For 10 crystals with the zinc-blende structure the calculated band gaps are given below. The calculations used revPBE and were run in FLEUR. Structural relaxation was done beforehand with PBEsol. The mean atomic mass needs no calculation, since it follows from the formula of each crystal.

| crystal | band gap (eV) | mean atomic mass (u) |
|---|---|---|
| MgS | 3.66 | 28.2 |
| AlP | 1.65 | 29.0 |
| AlAs | 1.52 | 51.0 |
| ZnSe | 1.47 | 72.2 |
| SiGe | 0.62 | 50.4 |
| CuO | 0.00 | 39.8 |
| InAs | 0.00 | 94.9 |
| InBi | 0.00 | 161.9 |
| InN | 0.00 | 64.4 |
| HgTe | 0.00 | 164.1 |

On the whole, the mean atomic mass falls as the band gap rises: where the band gap is larger, the mean atomic mass is mostly lower. The tendency does not hold for ZnSe and CuO. Although ZnSe has the larger band gap, 1.47 eV compared with 0.00 eV, its mean atomic mass of 72.2 u is higher than the 39.8 u of CuO. Taking the 3 crystals that contain indium separately, their mean band gap comes to 0.00 eV, while the others average 1.27 eV.